**Table of maximum shift of a host atom, outward shift of the neighbours and gap between filled and empty levels across aluminium vacancies in crystals that contain nitrogen**

This memo covers 15 aluminium vacancies in crystals that contain nitrogen. Their maximum shift of a host atom, outward shift of the neighbours and gap between filled and empty levels come from r2SCAN calculations run in the unnamed code and are given in the table that follows.

```
crystal      crystal structure                                       defect  max. shift of a host atom (Å)  mean outward shift of neighbours (Å)  gap between filled and empty levels (eV)
ScAl2GaN4                   Pm   Al vacancy (site 2 of 2), cell of 31 atoms                            0.4                                 0.275                                     0.794
AlGa2N3                   Imm2                 Al vacancy, cell of 29 atoms                            0.2                                 0.218                                     0.628
ZnAl6SiN8                   Pm   Al vacancy (site 1 of 4), cell of 31 atoms                            0.2                                 0.212                                     0.573
Al4GaIn7N12               P3m1   Al vacancy (site 1 of 2), cell of 23 atoms                            0.4                                 0.351                                     0.497
AlGaIn2N4                   Pm                 Al vacancy, cell of 31 atoms                            0.4                                 0.311                                     0.357
Ta3Al3N8                    Pm   Al vacancy (site 3 of 3), cell of 41 atoms                            0.4                                 0.240                                     0.326
AlN                zinc blende                 Al vacancy, cell of 53 atoms                            0.2                                 0.206                                     0.297
AlGa3P2N2                   Cm                 Al vacancy, cell of 31 atoms                            0.6                                 0.258                                     0.258
Al3Ga2InN6                  Pm   Al vacancy (site 2 of 3), cell of 23 atoms                            0.3                                 0.254                                     0.239
AlGaInN3                    Cm   Al vacancy (site 1 of 2), cell of 23 atoms                            0.4                                 0.291                                     0.215
Al4GaInN6                   Cm   Al vacancy (site 1 of 4), cell of 23 atoms                            0.2                                 0.173                                     0.147
GaAlN2                    R-3m                 Al vacancy, cell of 51 atoms                            0.1                                 0.146                                     0.000
ScAlN2                    C2/m   Al vacancy (site 2 of 2), cell of 23 atoms                            0.2                                 0.154                                     0.000
Ga3AlN4                   C2/m                 Al vacancy, cell of 31 atoms                            0.2                                 0.172                                     0.000
AlGa2As2N                   Pm  Al vacancy (next to 4 As), cell of 23 atoms                            0.5                                -0.296                                     0.000
```

The table shows a positive tendency between outward shift of the neighbours and gap between filled and empty levels. A larger outward shift of the neighbours mostly comes with a larger gap between filled and empty levels. When the Al vacancy in AlGaInN3 and the Al vacancy in ZnAl6SiN8 are compared, the tendency is reversed: the Al vacancy in AlGaInN3 has the larger outward shift of the neighbours, 0.291 Å against 0.212 Å, yet its gap between filled and empty levels is smaller, 0.215 eV against 0.573 eV.